**Calculated maximum shift of a host atom, defect formation energy and outward shift of the neighbours of point defects in crystals that contain aluminium**

Scope: 14 point defects in crystals that contain aluminium. Quantities: maximum shift of a host atom, defect formation energy and outward shift of the neighbours. Method: MACE-MPA-0, run in MACE.

```
crystal     crystal structure                                                                 defect  max. shift of a host atom (Å)  defect formation energy (eV)  mean outward shift of neighbours (Å)
Al2InP3                  Imm2                    P vacancy (next to 2 Al and 2 In), cell of 29 atoms                          0.543                         2.402                                 −0.27
AlInAs2                 P-4m2  Al vacancy, −2.4% biaxial strain in the (001) plane, cell of 31 atoms                          0.228                         2.579                                 −0.23
Al3GaAsP3                Pmm2                                           Ga vacancy, cell of 31 atoms                          0.148                         3.418                                 −0.13
NbAlCo2                P4/mmm                                           Nb vacancy, cell of 31 atoms                          0.276                         2.364                                 −0.08
Al2CoNi                  Imm2                             Co vacancy (site 1 of 3), cell of 23 atoms                          0.057                         0.957                                 −0.05
TiNbAl2Ru4               R-3m             Ru vacancy (next to 4 Al, 3 Nb and 1 Ti), cell of 31 atoms                          0.064                         2.176                                 −0.04
Ti4AlCdC2               P-6m2                                           Al vacancy, cell of 31 atoms                          0.051                         2.442                                  0.00
AlAg                     R-3m                                    Ag-on-Al antisite, cell of 32 atoms                          0.093                         0.018                                  0.02
Na3AlGeSe                Ima2                             Na vacancy (6-fold site), cell of 23 atoms                          0.227                         0.526                                  0.03
Lu2AlGaB8                Amm2                              B vacancy (site 1 of 5), cell of 23 atoms                          0.212                         1.568                                  0.12
MgAl4CdO8               F-43m                                    Mg-on-Al antisite, cell of 28 atoms                          0.175                         1.778                                  0.13
HfTiAl4O10               Amm2                    O vacancy (next to 3 Al and 1 Ti), cell of 47 atoms                          0.260                         5.237                                  0.17
AlSb              zinc blende                                    Sb-on-Al antisite, cell of 32 atoms                          0.201                         0.858                                  0.20
Zr2Al4C5                 R-3m                             Al vacancy (site 1 of 2), cell of 43 atoms                          1.030                         4.163                                  0.78
```

Of all entries, the Al vacancy in Zr2Al4C5 has the largest outward shift of the neighbours (0.78 Å). The smallest belongs to the P vacancy in Al2InP3 (−0.27 Å). The data give no clear link between the outward shift of the neighbours and the defect formation energy.

The energies given are for neutral defects. Atoms added or removed are exchanged with the pure elements.